Results for crystals of space group Ama2: mean nearest-neighbour distance and density

The table below lists the mean nearest-neighbour distance and density of 11 crystals of space group Ama2, calculated with PET-MAD-S 1.6 in UPET 0.3.1. Unlike the other columns, the mean atomic mass comes straight from the formula and not from the calculations.

<table>
<tr><th>crystal</th><th>mean nearest-neighbour distance (Å)</th><th>density (g/cm³)</th><th>mean atomic mass (u)</th></tr>
<tr><td>SiC</td><td>1.75</td><td>3.0</td><td>20.05</td></tr>
<tr><td>ZnCu2GeS4</td><td>2.25</td><td>4.3</td><td>49.17</td></tr>
<tr><td>ZnCu2GeSe4</td><td>2.40</td><td>5.5</td><td>72.62</td></tr>
<tr><td>Nb2VNi</td><td>2.51</td><td>8.1</td><td>73.86</td></tr>
<tr><td>SnPb2S4</td><td>2.54</td><td>5.8</td><td>94.48</td></tr>
<tr><td>ZnCu2GeTe4</td><td>2.58</td><td>5.9</td><td>96.94</td></tr>
<tr><td>ZnBePb2As4</td><td>2.41</td><td>6.5</td><td>98.56</td></tr>
<tr><td>Cu2HgGeTe4</td><td>2.59</td><td>6.5</td><td>113.84</td></tr>
<tr><td>In2CdTe4</td><td>2.80</td><td>5.6</td><td>121.78</td></tr>
<tr><td>NbW3</td><td>2.62</td><td>16.0</td><td>161.11</td></tr>
<tr><td>W3Mo</td><td>2.59</td><td>16.7</td><td>161.87</td></tr>
</table>

With 2.80 Å, the mean nearest-neighbour distance of In2CdTe4 is the largest in this table. The mean nearest-neighbour distance of SiC, 1.75 Å, is the smallest. In most cases, the crystals whose mean nearest-neighbour distance is larger are also those whose mean atomic mass is higher. SnPb2S4 and ZnBePb2As4 go against this tendency. The mean nearest-neighbour distance is 2.54 Å for SnPb2S4 and 2.41 Å for ZnBePb2As4, so it is larger for SnPb2S4, but the mean atomic mass of SnPb2S4 is lower: 94.48 u compared with 98.56 u. ZnCu2GeTe4 and NbW3 have nearly the same mean nearest-neighbour distance (2.58 Å and 2.62 Å), but their mean atomic mass differs clearly: 96.94 u against 161.11 u.